Results for crystals that contain iron: density of states near the Fermi level, volume per atom and degree of spin polarisation near the Fermi level

Using VASP with PBEsol, I calculated the density of states near the Fermi level, volume per atom and degree of spin polarisation near the Fermi level of 9 crystals that contain iron, as listed below.

```
crystal,structure,DOS within 0.2 eV of the Fermi level (states/eV per atom),volume per atom (Å³),degree of spin polarisation (%)
FeWMoB2,Cmmm,0.52,10.253,36.2
SrLaFe2O6,R32,0.35,11.009,51.5
Sr2FeSnO6,Fm-3m,0.45,12.206,61.0
AlFe,P2_13,1.02,12.289,36.8
Fe2Ni3Pd2Pt,Pmm2,0.84,12.440,59.7
Fe2Co3Pt3,R-3m,1.01,12.652,67.0
MnFeNi3Pt3,P4mm,0.80,12.699,25.3
Fe3PdPt3,R3,0.89,13.666,53.6
Zr2FePt3,R-3m,1.03,16.362,41.7
```

Across these crystals, knowing the volume per atom told little about the degree of spin polarisation near the Fermi level. Some of these crystals exist only on paper, and calculations like these did not tell whether all of them can be made.